Change in volume per atom and distance to the site's neighbours for a set of point defects in crystals that contain oxygen

The table below lists the change in volume per atom and distance to the site's neighbours of 11 point defects in crystals that contain oxygen, which we calculate with PBE in SIESTA.

```
crystal     crystal structure                                        defect  change in volume (%)  mean distance to neighbours (Å)
K2TaNbO6               P4/mmm                                      16.7% Cl                 14.00                             2.31
RuWO4                    Cmmm                                       12.5% P                 10.19                             2.26
Ba2LaCu3O7               Pmmm                     S-doped, cell of 26 atoms                  4.81                             2.19
ScGa2InO6                  R3                                        25% Sn                  4.63                             2.25
ZrO2                   P2_1/c                     S-doped, cell of 24 atoms                  4.12                             2.58
ZnCuO2                   P3m1                                       11.1% Y                  3.38                             2.20
TiRuO4                   Cmmm                                       12.5% N                  2.84                             1.98
CuOsO3                   R-3c                    Au-doped, cell of 40 atoms                  1.45                             2.16
HfWO5                      Pm  10% N, +2% biaxial strain in the (100) plane                  0.43                             1.92
Ba2HfPbO6              P4/mmm                    Sb-doped, cell of 40 atoms                 -0.34                             2.07
In2O3                    R-3c                                        25% Si                 -7.63                             1.87
```

Where the change in volume per atom is larger, the distance to the site's neighbours is mostly larger too. The tendency does not hold for RuWO4 with 12.5% P and S-doped ZrO2. With 10.19 % against 4.12 %, RuWO4 with 12.5% P has the larger change in volume per atom, yet its distance to the site's neighbours is smaller: 2.26 Å against 2.58 Å.